Poisson's ratio, Young's modulus and formation energy of crystals of four elements

This entry holds the Poisson's ratio, Young's modulus and formation energy of 13 crystals of four elements, as calculated with PBEsol in the unnamed code.

| crystal | structure | Poisson's ratio | Young's modulus (GPa) | formation energy (eV/atom) |
|---|---|---|---|---|
| HfTi2C2N | I4mm | 0.1983 | 478.29 | -1.24 |
| YInCO | P6_3mc | 0.2772 | 181.30 | -1.17 |
| NaLiAg2Cl4 | Pmm2 | 0.3603 | 33.34 | -1.13 |
| Mg2Zn2CdS5 | Imm2 | 0.3448 | 61.44 | -1.02 |
| RbAuI2Br | P-1 | 0.3481 | 11.96 | -0.89 |
| MgZnCd2S4 | P3m1 | 0.3583 | 53.41 | -0.86 |
| ZrTi3Co4Sb4 | P-43m | 0.2742 | 209.32 | -0.73 |
| LiCoIrSi | R-3m | 0.2593 | 313.34 | -0.56 |
| GaCu2BS4 | I-42m | 0.3075 | 122.37 | -0.49 |
| MgGeAsP | I2_12_12_1 | 0.3076 | 71.68 | -0.26 |
| TiTaSiC3 | Imm2 | 0.2409 | 435.81 | -0.24 |
| TiCuAgRu | I-4m2 | 0.3560 | 161.54 | -0.11 |
| ZrAlSiC | P4/mmm | 0.4012 | 73.92 | 0.24 |

Across these crystals, the Poisson's ratio does not follow the formation energy in any obvious way. The mean formation energy is -0.19 eV/atom for the 3 crystals that contain silicon and -0.79 eV/atom for the rest. Of all entries, ZrAlSiC shows the highest formation energy (0.24 eV/atom) and HfTi2C2N the lowest (-1.24 eV/atom).